### Defect formation energy and maximum shift of a host atom of point defects in crystals that contain selenium

Here we list 6 point defects in crystals that contain selenium together with their defect formation energy and maximum shift of a host atom. The values are results of rev-vdW-DF2 calculations that we run in VASP 6.6.1.

| crystal | crystal structure | defect | defect formation energy (eV) | max. shift of a host atom (Å) |
|---|---|---|---|---|
| NbW3SeS7 | P3m1 | S-on-W antisite (site 3 of 3), cell of 36 atoms | 5.3 | 0.120 |
| PtSnSe4 | P-3m1 | Pt vacancy, cell of 23 atoms | 3.1 | 0.324 |
| CrSe2 | P6_3/mmc | Cr vacancy, +1% biaxial strain in the (0001) plane, cell of 23 atoms | 2.2 | 0.073 |
| SnBiSbSe4 | R3m | Sn-on-Se antisite (next to 3 Bi and 3 Sb), cell of 28 atoms | 1.7 | 0.304 |
| InSe | P6_3/mmc | In vacancy, cell of 31 atoms | 1.5 | 1.351 |
| WSe2 | P6_3/mmc | Li interstitial, −4.5% biaxial strain in the (0001) plane, cell of 25 atoms | 0.1 | 0.937 |

The S-on-W antisite in NbW3SeS7 shows the highest defect formation energy in the table, at 5.3 eV, while the Li interstitial in WSe2 has the lowest, at 0.1 eV. Crystals with a larger maximum shift of a host atom mostly have a lower defect formation energy. One departure is seen for the S-on-W antisite in NbW3SeS7, whose maximum shift of a host atom of 0.120 Å is larger than the 0.073 Å of the Cr vacancy in CrSe2, while its defect formation energy of 5.3 eV is higher than the 2.2 eV of the Cr vacancy in CrSe2.

The defect energies assume neutral defects and atoms exchanged with the pure elements.